# Computed elastic constant C33, density, elastic constant C13 and shear modulus for a set of crystals of space group P-3m1

For 7 crystals of space group P-3m1 I computed the elastic constant C33, density, elastic constant C13 and shear modulus with PBE in GPAW 26.7.0. The table gives the results.

```json
[
  {"crystal": "SrMg2P2", "C33 (GPa)": 99.57, "density (g/cm³)": 2.81, "C13 (GPa)": 27, "shear modulus (GPa)": 40.78},
  {"crystal": "Si2Sn", "C33 (GPa)": 137.91, "density (g/cm³)": 3.83, "C13 (GPa)": 29, "shear modulus (GPa)": 41.65},
  {"crystal": "CdPb2Se3", "C33 (GPa)": 73.47, "density (g/cm³)": 7.65, "C13 (GPa)": 38, "shear modulus (GPa)": 19.15},
  {"crystal": "Ba2SrO3", "C33 (GPa)": 129.49, "density (g/cm³)": 5.55, "C13 (GPa)": 46, "shear modulus (GPa)": 41.02},
  {"crystal": "CaV2As2", "C33 (GPa)": 145.57, "density (g/cm³)": 4.91, "C13 (GPa)": 46, "shear modulus (GPa)": 35.39},
  {"crystal": "Mg2GeO4", "C33 (GPa)": 309.45, "density (g/cm³)": 3.84, "C13 (GPa)": 56, "shear modulus (GPa)": 58.19},
  {"crystal": "HfTa2C3", "C33 (GPa)": 541.60, "density (g/cm³)": 13.71, "C13 (GPa)": 178, "shear modulus (GPa)": 215.18}
]
```

Most crystals with a higher elastic constant C13 also have a higher density. One exception is Mg2GeO4: its elastic constant C13 is higher than that of CdPb2Se3 (56 GPa against 38 GPa), yet its density is lower (3.84 g/cm³ against 7.65 g/cm³). HfTa2C3 has the highest density in the table (13.71 g/cm³), and SrMg2P2 has the lowest density (2.81 g/cm³).